### Overview of the layer spacing and mean nearest-neighbour distance of sheets that contain oxygen

For 9 sheets that contain oxygen, I calculated the layer spacing and mean nearest-neighbour distance with PBE+D3(BJ) as implemented in Quantum ESPRESSO 7.5. The results are collected in the following table.

| crystal | form | layer spacing (Å) | mean nearest-neighbour distance (Å) |
|---|---|---|---|
| BiClO | 2 layers | 7.4448 | 2.573 |
| Tl2O | 4 layers | 6.3315 | 2.554 |
| LaBiS2O | 2 layers | 13.9310 | 2.517 |
| SnPbO2 | 4 layers | 4.9072 | 2.276 |
| SnO2 | turned 180°, O over Sn | 4.4948 | 2.115 |
| CuSnO2 | 2 layers | 4.3588 | 2.024 |
| Hg2GeO4 | 2 layers | 3.2071 | 1.851 |
| Hg6Si2O7 | 2 layers | 3.7050 | 1.834 |
| AgNO2 | 3 layers | 3.5809 | 1.477 |

I obtain the largest layer spacing for LaBiS2O, with 13.9310 Å, and the smallest for Hg2GeO4, with 3.2071 Å. As a rule, though with some exceptions, I find a larger layer spacing for crystals whose mean nearest-neighbour distance is larger. The tendency does not hold for BiClO and LaBiS2O. The mean nearest-neighbour distance of BiClO is larger (2.573 Å, against 2.517 Å for LaBiS2O). Its layer spacing is smaller (7.4448 Å, against 13.9310 Å). Tl2O and LaBiS2O have nearly the same mean nearest-neighbour distance (2.554 Å and 2.517 Å), but clearly different layer spacings (6.3315 Å and 13.9310 Å).